We calculated lattice parameter c, lattice parameter b, minimum direct gap and mean nearest-neighbour distance for 8 crystals of space group P-1. The method was r2SCAN. The program was the unnamed code. The results are listed below.

```
crystal        c (Å)   b (Å)  minimum direct gap (eV)  mean nearest-neighbour distance (Å)
CuPbAsO4        7.99  5.8449                     2.32                               1.8111
RuP3            8.12  5.9522                     1.34                               2.2282
Si4GeC          6.26  6.2524                     0.84                               1.9991
Sc8Al2GaInN12   8.21  6.2831                     1.16                               2.1746
Al2SiO5         7.85  7.1255                     6.74                               1.7167
RuP4            7.55  7.1694                     1.55                               2.2118
NbAsO4          8.23  7.5955                     2.61                               1.8109
NbBiO4          7.97  7.6513                     3.06                               1.9762
```

Where the mean nearest-neighbour distance is larger, the minimum direct gap is usually smaller. Compare RuP3 with Si4GeC. The mean nearest-neighbour distance of RuP3, 2.2282 Å, is larger than the 1.9991 Å of Si4GeC. The minimum direct gap of RuP3, 1.34 eV, is larger than the 0.84 eV of Si4GeC. This goes against the tendency. The 4 crystals that contain oxygen have a mean minimum direct gap of 3.68 eV. The others have a mean of 1.22 eV.